**Shear modulus and elastic constant C11 across crystals that contain lanthanum**

SIESTA 5.4.2 calculations with PBE give the shear modulus and elastic constant C11 of the 15 crystals that contain lanthanum listed here.

| crystal | structure | shear modulus (GPa) | C11 (GPa) |
|---|---|---|---|
| CaLa | CsCl type | 15 | 35 |
| La3In | Cu3Au type | 19 | 57 |
| Li2LaIn | Heusler | 29 | 74 |
| LaH2F | P4/mmm | 13 | 74 |
| La2MgAu2Sn | P3m1 | 15 | 89 |
| La3InC | Pm-3m | 37 | 108 |
| LaZn3Si2 | P6/mmm | 37 | 121 |
| LaAl3Ag2 | P6/mmm | 50 | 141 |
| LaTe | rock salt | 20 | 144 |
| NaLaO2 | I4_1/amd | 40 | 162 |
| LaZnPO | P4/nmm | 38 | 165 |
| LaSe | rock salt | 34 | 177 |
| LaOF | R-3m | 52 | 182 |
| LaS | rock salt | 41 | 196 |
| LaAlO3 | cubic perovskite | 134 | 332 |

The shear modulus is highest for LaAlO3, at 134 GPa, and lowest for LaH2F, at 13 GPa. Shear modulus and elastic constant C11 tend to increase together across the table. Compared with LaSe, LaAl3Ag2 has a higher shear modulus, 50 GPa against 34 GPa, but a lower elastic constant C11, 141 GPa against 177 GPa.